### Calculated Poisson's ratio, shear modulus, Debye temperature and mean nearest-neighbour distance of crystals of space group Cmm2

Calculations with MACE-MPA-0 in MACE gave the Poisson's ratio, shear modulus, Debye temperature and mean nearest-neighbour distance of 7 crystals of space group Cmm2, which are collected in this table.

| crystal | Poisson's ratio | shear modulus (GPa) | elastic Debye temperature (K) | mean nearest-neighbour distance (Å) |
|---|---|---|---|---|
| Ti2GeSnO8 | 0.2759 | 99.94 | 651 | 1.9460 |
| HfSiGeSnO8 | 0.2697 | 116.28 | 621 | 1.8744 |
| Zr2GeSnO8 | 0.2924 | 87.86 | 567 | 2.0063 |
| Hf2GeSnO8 | 0.2824 | 97.13 | 511 | 1.9937 |
| FeCo7 | 0.3173 | 75.36 | 438 | 2.4784 |
| Li4Mg2SiSn | 0.2309 | 26.05 | 399 | 2.7285 |
| Al2In2AsP3 | 0.3073 | 35.44 | 348 | 2.4540 |

Crystals with a higher shear modulus mostly had a smaller mean nearest-neighbour distance. FeCo7 and Al2In2AsP3 went against this. With a shear modulus of 75.36 GPa, FeCo7 exceeded Al2In2AsP3, at 35.44 GPa, yet the mean nearest-neighbour distance of FeCo7 was 2.4784 Å and thus larger than the 2.4540 Å of Al2In2AsP3. No crystal in the table had a shear modulus above that of HfSiGeSnO8, which was 116.28 GPa, or below that of Li4Mg2SiSn, which was 26.05 GPa.